**Change in volume per atom and maximum atomic spin moment computed for a set of point defects in crystals that contain calcium**

Each of the 10 point defects in crystals that contain calcium in the table was calculated with PBEsol in VASP, and the table gives the resulting change in volume per atom and maximum atomic spin moment.

```
crystal	crystal structure	defect	change in volume (%)	max. spin moment of an atom (μB)
Ca3P2O8	R-3m	25% Si	1.488	0.21
CaCO3	R-3c	25% Al	3.829	0.27
CaMg4O5	R-3m	6.67% P	6.973	0.30
BaCa2S3	P-3m1	As-doped, cell of 24 atoms	1.473	0.30
CaCl2	Pnnm	25% S	-2.687	0.48
CaMgF4	P4/mmm	Ag-doped, cell of 24 atoms	-0.347	0.56
CaCo2As2	I4/mmm	Ni-doped, cell of 25 atoms	0.186	0.68
CaNi2	cubic Laves	6.25% Mn	1.361	3.11
Ca3MnO4	C2/m	16.7% Sc, +0.5% biaxial strain in the (010) plane	-1.947	4.24
Rb2Ca2SbAs	P4mm	Eu-doped, +1.5% biaxial strain in the (001) plane, cell of 24 atoms	-1.583	6.76
```

The largest change in volume per atom in the table belongs to CaMg4O5 with 6.67% P (6.973 %), the smallest to CaCl2 with 25% S (−2.687 %). As a rule, though not without exceptions, the maximum atomic spin moment is smaller for crystals whose change in volume per atom is larger. The tendency does not hold for CaNi2 with 6.25% Mn and CaCl2 with 25% S. Although the change in volume per atom of CaNi2 with 6.25% Mn is larger (1.361 % compared with −2.687 %), its maximum atomic spin moment of 3.11 μB is larger than the 0.48 μB of CaCl2 with 25% S. The 4 crystals that contain oxygen have a mean change in volume per atom of 2.586 %, compared with −0.266 % for the others.